**Computed values of maximum atomic spin moments for crystals that contain chromium**

This table records the maximum atomic spin moments calculated for 15 crystals that contain chromium. VASP was used with r2SCAN throughout. The calculations used structures previously relaxed with PBE+U. The mean atomic mass was obtained from the formula of each crystal, not from the calculations.

\begin{tabular}{lrrr}
\hline
crystal & structure & mean atomic mass (u) & max. spin moment of an atom (μB) \\
\hline
K2MnCr2O7 & P2\_1 & 29.1 & 4.37 \\
MnCrCu2O4 & C2/c & 37.3 & 4.36 \\
Cr4Fe7CoO16 & P-4m2 & 32.6 & 3.98 \\
Ca3MnCr2O8 & P2\_1 & 29.1 & 3.06 \\
Ba2MnCr2O8 & C2/m & 43.2 & 2.94 \\
CrGaPb2O5 & Ima2 & 68.5 & 2.86 \\
Na4LuCrO5 & Cmcm & 36.3 & 2.82 \\
YCr4Ni3O12 & Im-3 & 33.2 & 2.70 \\
NaCrAg4O4 & Pmmn & 57.0 & 2.69 \\
Cr2CdP2O10 & Fddd & 29.2 & 2.38 \\
CrGe9O20 & C2/m & 34.2 & 2.10 \\
Cs3LiCrO4 & C2/c & 58.0 & 2.06 \\
Rb2KCrF7 & P4/mbm & 35.9 & 1.96 \\
MgCrCuO4 & Pnma & 29.1 & 1.61 \\
CrPbO4 & P2\_1/c & 53.9 & 0.00 \\
\hline
\end{tabular}

The largest maximum atomic spin moment in the table, 4.37 μB, was found for K2MnCr2O7. The smallest, 0.00 μB, was found for CrPbO4. The mean atomic masses did not follow the maximum atomic spin moments in any clear way. For CrGaPb2O5 the maximum atomic spin moment was 2.86 μB and the mean atomic mass 68.5 u. For Na4LuCrO5 the maximum atomic spin moment was almost the same, 2.82 μB, while the mean atomic mass was clearly different, 36.3 u.